Calculated distance to the site's neighbours, substitution energy and change in volume per atom for point defects in crystals that contain phosphorus

This entry collects distance to the site's neighbours, substitution energy and change in volume per atom of 8 point defects in crystals that contain phosphorus, each obtained with SevenNet-l3i5 in SevenNet.

| crystal | crystal structure | defect | mean distance to neighbours (Å) | substitution energy (eV) | change in volume (%) |
|---|---|---|---|---|---|
| Li2Zn2AsP | R3m | C-doped, +1.2% biaxial strain in the (0001) plane, cell of 24 atoms | 2.304 | 3.2 | −2.3 |
| Al2PN | P3m1 | Si-doped, cell of 36 atoms | 2.442 | 3.1 | 4.4 |
| CuPN2 | I-42d | Pt-doped, cell of 32 atoms | 2.208 | 2.6 | 2.2 |
| BP | wurtzite | Cl-doped, cell of 72 atoms | 2.125 | 2.5 | 0.0 |
| ZrRuP | P-62m | Cu-doped, cell of 27 atoms | 2.792 | 1.0 | 0.0 |
| Al3GaAs3P | R3m | Si-doped, cell of 32 atoms | 2.363 | 0.8 | −0.4 |
| AlB3As2P2 | R3m | Ge-doped, cell of 32 atoms | 2.108 | 0.7 | 0.0 |
| LaZnPO | P4/nmm | Al-doped, −2.4% biaxial strain in the (001) plane, cell of 32 atoms | 2.634 | −0.1 | 0.1 |

The substitution energy of C-doped Li2Zn2AsP, 3.2 eV, is the highest substitution energy listed, while that of Al-doped LaZnPO, −0.1 eV, is the lowest substitution energy. The substitution energy and the distance to the site's neighbours show no clear relation in this table.

The energies refer to neutral defects and to atoms taken from or returned to the pure elements.